We calculated the density, Fermi velocity, formation energy and mean nearest-neighbour distance of 10 crystals that contain tungsten with r2SCAN in the unnamed plane-wave code, and the table collects the results.

```json
[
  {"crystal": "WMoN2", "structure": "P-3m1", "density (g/cm³)": 12.8, "mean Fermi velocity (×10⁵ m/s)": 7.578, "formation energy (eV/atom)": -0.37, "mean nearest-neighbour distance (Å)": 2.1671},
  {"crystal": "VWC2", "structure": "Pmm2", "density (g/cm³)": 10.9, "mean Fermi velocity (×10⁵ m/s)": 2.937, "formation energy (eV/atom)": -0.17, "mean nearest-neighbour distance (Å)": 2.1481},
  {"crystal": "TaWMo2", "structure": "P2/m", "density (g/cm³)": 14.3, "mean Fermi velocity (×10⁵ m/s)": 7.766, "formation energy (eV/atom)": -0.09, "mean nearest-neighbour distance (Å)": 2.7476},
  {"crystal": "TaWN2", "structure": "P-6m2", "density (g/cm³)": 15.6, "mean Fermi velocity (×10⁵ m/s)": 5.540, "formation energy (eV/atom)": -0.71, "mean nearest-neighbour distance (Å)": 2.2008},
  {"crystal": "WSi", "structure": "CsCl type", "density (g/cm³)": 12.6, "mean Fermi velocity (×10⁵ m/s)": 4.826, "formation energy (eV/atom)": 0.21, "mean nearest-neighbour distance (Å)": 2.6295},
  {"crystal": "HfPdWSi", "structure": "Pmmm", "density (g/cm³)": 13.0, "mean Fermi velocity (×10⁵ m/s)": 3.454, "formation energy (eV/atom)": -0.28, "mean nearest-neighbour distance (Å)": 2.7220},
  {"crystal": "NbW3", "structure": "Cu3Au type", "density (g/cm³)": 15.9, "mean Fermi velocity (×10⁵ m/s)": 3.514, "formation energy (eV/atom)": 0.55, "mean nearest-neighbour distance (Å)": 2.8740},
  {"crystal": "NiAgW2", "structure": "Pmmm", "density (g/cm³)": 15.1, "mean Fermi velocity (×10⁵ m/s)": 3.963, "formation energy (eV/atom)": 0.54, "mean nearest-neighbour distance (Å)": 2.5789},
  {"crystal": "AlW2C", "structure": "R-3m", "density (g/cm³)": 12.8, "mean Fermi velocity (×10⁵ m/s)": 3.798, "formation energy (eV/atom)": 0.04, "mean nearest-neighbour distance (Å)": 2.3086},
  {"crystal": "TiWCN", "structure": "R3m", "density (g/cm³)": 10.6, "mean Fermi velocity (×10⁵ m/s)": 6.494, "formation energy (eV/atom)": -0.79, "mean nearest-neighbour distance (Å)": 2.1266}
]
```

The mean nearest-neighbour distance ranges from 2.1266 Å for TiWCN to 2.8740 Å for NbW3. Crystals with a larger mean nearest-neighbour distance mostly have a higher formation energy as well.

The tendency does not hold for TaWMo2 and NiAgW2. Although TaWMo2 has the larger mean nearest-neighbour distance, 2.7476 Å compared with 2.5789 Å, its formation energy of -0.09 eV/atom is lower than the 0.54 eV/atom of NiAgW2. Another exception is HfPdWSi compared with AlW2C. Although HfPdWSi has the larger mean nearest-neighbour distance, 2.7220 Å against 2.3086 Å for AlW2C, it has a lower formation energy: -0.28 eV/atom against 0.04 eV/atom. VWC2 and TiWCN have nearly the same mean nearest-neighbour distance, 2.1481 Å and 2.1266 Å, but clearly different formation energies, -0.17 eV/atom and -0.79 eV/atom.